Band gaps of crystals that contain oxygen, calculated values

Using VASP at the revTPSS level, I obtained the band gaps of 12 crystals that contain oxygen, as listed below. Before these calculations, I relaxed the crystal structures with r2SCAN. The column of mean atomic mass needs no calculation, since the formula determines it.

```
crystal,band gap (eV),mean atomic mass (u)
ReMoO6 (P4/mbm),0.000,47.27
WMo3O8 (P2/m),0.000,49.97
CdBiO3 (R3),0.995,73.88
GeSnO4 (Pnc2),1.573,42.56
TiGeO4 (Pmmm),1.577,30.75
LaAl2BiO6 (P4_2/mcm),2.982,49.78
MgZn3Si2Ge2O12 (P1),3.055,30.69
Ir3WO8 (P2/m),0.000,74.04
HfMoO5 (I4mm),1.048,50.63
Sr2CuO3 (Immm),0.000,47.80
MgSiO3 (R-3),6.328,20.08
ZrNbPb2O6 (P4/mmm),0.000,69.45
```

The band gap and the mean atomic mass tend to move in opposite directions: where the band gap is larger, the mean atomic mass is mostly lower. Not every pair follows this. For HfMoO5 the band gap is 1.048 eV and for ReMoO6 it is 0.000 eV, so HfMoO5 has the larger band gap, yet the mean atomic mass of HfMoO5, 50.63 u, is higher than that of ReMoO6, 47.27 u.